Calculated density, volume per atom and formation energy of crystals that contain fluorine

Below are the density, volume per atom and formation energy of 12 crystals that contain fluorine, each obtained from a SevenNet-0+D3(BJ) calculation in SevenNet.

| crystal | structure | density (g/cm³) | volume per atom (Å³) | formation energy (eV/atom) |
|---|---|---|---|---|
| LiAlF4 | Cmmm | 3.03 | 10.03 | -3.35 |
| MgB2F8 | P-3m1 | 2.55 | 11.71 | -3.03 |
| CaPbF4 | P4/nmm | 5.72 | 15.64 | -2.96 |
| NaLi7F8 | Fm-3m | 2.70 | 8.61 | -2.95 |
| LiBF4 | Cmcm | 2.46 | 10.54 | -2.94 |
| Na5Li3F8 | I4/mmm | 2.74 | 10.91 | -2.82 |
| RbNaF2 | R-3m | 3.57 | 17.02 | -2.70 |
| Rb2HgF4 | I4/mmm | 5.02 | 21.13 | -2.22 |
| NaTlF2 | R-3m | 6.71 | 16.43 | -2.21 |
| Cd2HgF6 | C2/c | 7.20 | 13.82 | -1.92 |
| BiAsF10 | P4/m | 4.14 | 15.83 | -1.83 |
| SbI3Cl7F | P1 | 3.36 | 31.73 | -0.83 |

For SbI3Cl7F the volume per atom is 31.73 Å³, the largest volume per atom listed. For NaLi7F8 it is 8.61 Å³, the smallest volume per atom listed. Where the volume per atom is larger, the formation energy is usually higher too. CaPbF4 runs against this: its volume per atom is larger than that of Na5Li3F8 (15.64 Å³ against 10.91 Å³), yet its formation energy is lower (-2.96 eV/atom against -2.82 eV/atom). The 4 crystals that contain lithium have a mean volume per atom of 10.02 Å³, the others one of 17.91 Å³.